### Results for crystals that contain antimony: heat capacity at 300 K and phonon-limited hole mobility at 300 K

PBEsol calculations in Quantum ESPRESSO 7.5 gave the heat capacity at 300 K and phonon-limited hole mobility at 300 K listed here for 8 crystals that contain antimony. The mobility also draws on other calculations: HSE06 bands from VASP, and GGA electron–phonon couplings from Quantum ESPRESSO.

```json
[
  {"crystal": "Sr3SbN (Pm-3m)", "isobaric heat capacity at 300 K (J/(K·mol of atoms))": 23.92, "hole mobility at 300 K (cm²/(V s))": 148.3},
  {"crystal": "GaSb (zinc blende)", "isobaric heat capacity at 300 K (J/(K·mol of atoms))": 23.89, "hole mobility at 300 K (cm²/(V s))": 922.6},
  {"crystal": "Ca3SbN (Pm-3m)", "isobaric heat capacity at 300 K (J/(K·mol of atoms))": 23.03, "hole mobility at 300 K (cm²/(V s))": 271.2},
  {"crystal": "AlSb (zinc blende)", "isobaric heat capacity at 300 K (J/(K·mol of atoms))": 22.82, "hole mobility at 300 K (cm²/(V s))": 461.8},
  {"crystal": "AlSb (wurtzite)", "isobaric heat capacity at 300 K (J/(K·mol of atoms))": 22.82, "hole mobility at 300 K (cm²/(V s))": 789.7},
  {"crystal": "Al2SbP (P-4m2)", "isobaric heat capacity at 300 K (J/(K·mol of atoms))": 21.93, "hole mobility at 300 K (cm²/(V s))": 654.1},
  {"crystal": "BSb (zinc blende)", "isobaric heat capacity at 300 K (J/(K·mol of atoms))": 18.73, "hole mobility at 300 K (cm²/(V s))": 1857.5},
  {"crystal": "B2SbAs (R3m)", "isobaric heat capacity at 300 K (J/(K·mol of atoms))": 18.15, "hole mobility at 300 K (cm²/(V s))": 3130.1}
]
```

The heat capacity at 300 K ranged from 18.15 J/(K·mol of atoms) for B2SbAs to 23.92 J/(K·mol of atoms) for Sr3SbN. Where the heat capacity at 300 K was higher, the phonon-limited hole mobility at 300 K was mostly lower.

The comparison of GaSb with AlSb (zinc blende) ran the other way. With 23.89 J/(K·mol of atoms) against 22.82 J/(K·mol of atoms), GaSb had the higher heat capacity at 300 K, yet its phonon-limited hole mobility at 300 K of 922.6 cm²/(V s) was higher than the 461.8 cm²/(V s) of AlSb (zinc blende). Going down the group in BSb 18.73 J/(K·mol of atoms), AlSb (zinc blende) 22.82 J/(K·mol of atoms), GaSb 23.89 J/(K·mol of atoms), the heat capacity at 300 K increased at every step.